**Table of films that contain germanium with computed maximum atomic spin moment, density of states near the Fermi level and surface energy**

The table below lists maximum atomic spin moment, density of states near the Fermi level and surface energy for 10 films that contain germanium, all calculated with PBE in the unnamed code.

```
crystal          crystal structure    film  max. spin moment of an atom (μB)  DOS within 0.2 eV of the Fermi level (states/eV per atom)  surface energy (J/m²)
MnFeGe4(100)                  I422  11.9 Å                               3.2                                                      0.610                  1.344
Mn2SiGe(001)                  P2_1   9.2 Å                               2.8                                                      0.720                  1.801
MnFeGe2(001)                  P2_1   4.7 Å                               2.7                                                      0.644                  1.082
Fe3Ge(111)              Cu3Au type   8.4 Å                               2.3                                                      0.675                  1.530
NbFe6Ge6(10-11)             P6/mmm  11.5 Å                               2.2                                                      0.914                  1.375
NbMnGe4(100)                  C2/m  16.8 Å                               2.2                                                      0.491                  0.835
FeGe(001)                    P2_13   9.3 Å                               2.1                                                      0.865                  1.310
Co3Ge2(11-20)                P-6m2   7.9 Å                               1.1                                                      1.070                  1.420
CeCu2Ge2(100)               I4/mmm   4.2 Å                               0.9                                                      1.518                  1.266
TiAgGe(10-10)                P-62m  11.7 Å                               0.6                                                      0.807                  1.260
```

The largest maximum atomic spin moment in the table belongs to MnFeGe4(100) (3.2 μB), the smallest to TiAgGe(10-10) (0.6 μB). On the whole, a crystal with a larger maximum atomic spin moment usually has a lower density of states near the Fermi level. Look at Mn2SiGe(001) and NbMnGe4(100) to see that the rule is not strict: Mn2SiGe(001) has a larger maximum atomic spin moment (2.8 μB against 2.2 μB), but a higher density of states near the Fermi level (0.720 states/eV per atom against 0.491 states/eV per atom). Averaged over the 4 crystals that contain manganese, the maximum atomic spin moment is 2.7 μB, compared with 1.5 μB for the rest.